The table covers 8 germanium-doped crystals. Their gap between filled and empty levels and maximum atomic spin moment were obtained from calculations with PBEsol in VASP 6.6.1.

```
crystal    crystal structure                      defect  gap between filled and empty levels (eV)  max. spin moment of an atom (μB)
Ni2SiO4               spinel  Ge-doped, cell of 28 atoms                                      0.59                             1.550
AuPO4                   C2/c  Ge-doped, cell of 36 atoms                                      0.14                             0.493
AlF3                    Cmcm  Ge-doped, cell of 24 atoms                                      0.23                             0.421
YScAl4N6                  Cm  Ge-doped, cell of 36 atoms                                      0.27                             0.272
K5AuAs2             P6_3/mmc  Ge-doped, cell of 32 atoms                                      0.00                             0.263
AlN                 wurtzite  Ge-doped, cell of 48 atoms                                      0.00                             0.189
KPTeH2O3                  Cm  Ge-doped, cell of 32 atoms                                      0.00                             0.137
HfCdAs2O8              I-4m2  Ge-doped, cell of 36 atoms                                      0.00                             0.097
```

Crystals with a larger maximum atomic spin moment tend to have a larger gap between filled and empty levels as well. The trend does not hold for Ge-doped AuPO4 compared with Ge-doped YScAl4N6. With a maximum atomic spin moment of 0.493 μB against 0.272 μB, Ge-doped AuPO4 still has the smaller gap between filled and empty levels, 0.14 eV against 0.27 eV.